## Results for crystals that contain cadmium: densities of states near the Fermi level

The table lists the densities of states near the Fermi level of 6 crystals that contain cadmium, which I calculated with r2SCAN+D3(BJ) in GPAW 26.7.0. The crystal structures had been relaxed with r2SCAN before these calculations. The mean atomic mass is not a calculated result but follows from the formula.

| crystal | mean atomic mass (u) | DOS within 0.2 eV of the Fermi level (states/eV per atom) |
|---|---|---|
| HgCdTe2 (P4/mmm) | 142 | 0.44 |
| HgCdSe2 (P4/mmm) | 118 | 0.30 |
| Cd2Pb (antifluorite) | 144 | 0.29 |
| CdO (CsCl type) | 64 | 0.26 |
| CdHgS2 (P4/mmm) | 94 | 0.22 |
| Cd3P2 (P-3m1) | 80 | 0.11 |

As a tendency, I see a higher mean atomic mass in the crystals whose density of states near the Fermi level is higher. HgCdTe2 and Cd2Pb go against this. HgCdTe2 has the higher density of states near the Fermi level of the two (0.44 states/eV per atom against 0.29 states/eV per atom), but its mean atomic mass of 142 u is lower than the 144 u of Cd2Pb.

The highest density of states near the Fermi level I found is that of HgCdTe2 (0.44 states/eV per atom). The lowest density of states near the Fermi level is that of Cd3P2 (0.11 states/eV per atom). The mean density of states near the Fermi level is 0.32 states/eV per atom for the 3 crystals that contain mercury and 0.22 states/eV per atom for the remaining ones.